Films that contain aluminium: minimum direct gap and ionisation energy

For 11 films that contain aluminium we calculated the minimum direct gap and ionisation energy with r2SCAN in VASP, and the results are gathered in the table below. Structure relaxation was done separately with PBEsol before the calculations shown here.

| crystal | crystal structure | film | minimum direct gap (eV) | ionisation energy (eV) |
|---|---|---|---|---|
| Sc3AlN4(100) | I4/mmm | 6.6 Å | 0.99 | 3.7 |
| Al4GaSb5(11-20) | R3m | 8.7 Å | 1.38 | 5.0 |
| AlSb(11-20) | wurtzite | 13.1 Å | 1.43 | 5.1 |
| Al5As3P2(100) | Imm2 | 7.9 Å | 1.61 | 5.8 |
| AlGaPN(11-20) | P3m1 | 7.0 Å | 1.64 | 5.4 |
| ScAlN2(010) | Pmmn | 6.5 Å | 1.67 | 4.1 |
| Al4InAs2P3(100) | Imm2 | 8.0 Å | 1.87 | 5.6 |
| AlP(110) | zinc blende | 11.6 Å | 1.96 | 6.0 |
| Al2SbP(11-20) | R3m | 4.1 Å | 2.22 | 5.8 |
| Al4SbAs2P(11-20) | R3m | 4.1 Å | 2.23 | 5.8 |
| NbAlO4(100) | C2/m | 11.6 Å | 3.83 | 8.1 |

NbAlO4(100) shows the largest minimum direct gap in this set, 3.83 eV, and Sc3AlN4(100) the smallest, 0.99 eV. The minimum direct gap and the ionisation energy broadly move together here, with a larger minimum direct gap typically paired with a higher ionisation energy.

The tendency does not hold for ScAlN2(010) and AlSb(11-20). Although the minimum direct gap of ScAlN2(010) is larger (1.67 eV against 1.43 eV), its ionisation energy is lower than that of AlSb(11-20) (4.1 eV against 5.1 eV). A further exception is found in Al4InAs2P3(100) and Al5As3P2(100), where Al4InAs2P3(100) has the larger minimum direct gap of the two (1.87 eV versus 1.61 eV) while its ionisation energy (5.6 eV) is lower than that of Al5As3P2(100) (5.8 eV).